The surface energy and mean nearest-neighbour distance of films with (001) faces

For 15 films with (001) faces, the surface energy and mean nearest-neighbour distance given below were calculated with rigid-ion Morse using LAMMPS 22 Jul 2025.

| crystal | crystal structure | film | surface energy (J/m²) | mean nearest-neighbour distance (Å) |
|---|---|---|---|---|
| ZnGeO3(001) | Pnma | 10.0 Å | 1.91 | 1.89 |
| Mg5Zn2O7(001) | C2/m | 13.2 Å | 1.57 | 2.05 |
| SrO(001) | rock salt | 10.3 Å | 0.59 | 2.57 |
| NiO(001) | rock salt | 6.1 Å | 1.11 | 2.09 |
| Mg4ZnO5(001) | Immm | 14.9 Å | 2.04 | 2.08 |
| ZrTiO4(001) | P2/c | 10.2 Å | 1.44 | 1.94 |
| ZnSn2O5(001) | Cmcm | 10.4 Å | 1.99 | 1.95 |
| LiAlO2(001) | P4_12_12 | 11.0 Å | 2.00 | 1.75 |
| Ba2SnO4(001) | I4/mmm | 6.7 Å | 0.62 | 2.30 |
| ZrGeO4(001) | I4_1/a | 7.9 Å | 1.45 | 1.81 |
| LiScO2(001) | P4_12_12 | 8.2 Å | 1.32 | 1.98 |
| MgO(001) | rock salt | 6.4 Å | 1.11 | 2.11 |
| Li2O(001) | Pnma | 14.6 Å | 0.84 | 1.96 |
| Ba2TiO4(001) | I4/mmm | 13.5 Å | 0.63 | 2.21 |
| GeSnO4(001) | P2_1/c | 7.7 Å | 1.95 | 1.86 |

- The mean nearest-neighbour distance is largest for SrO(001), with 2.57 Å, and smallest for LiAlO2(001), with 1.75 Å.
- As the mean nearest-neighbour distance increases, the surface energy tends to decrease.
- One departure from the trend concerns Mg4ZnO5(001) and ZrGeO4(001). The mean nearest-neighbour distance is 2.08 Å for Mg4ZnO5(001) and 1.81 Å for ZrGeO4(001), while the surface energy is 2.04 J/m² and 1.45 J/m² respectively, so the surface energy of Mg4ZnO5(001) is higher.
- A close match in mean nearest-neighbour distance between ZnSn2O5(001) (1.95 Å) and LiScO2(001) (1.98 Å) does not extend to the surface energy, which is 1.99 J/m² and 1.32 J/m² respectively.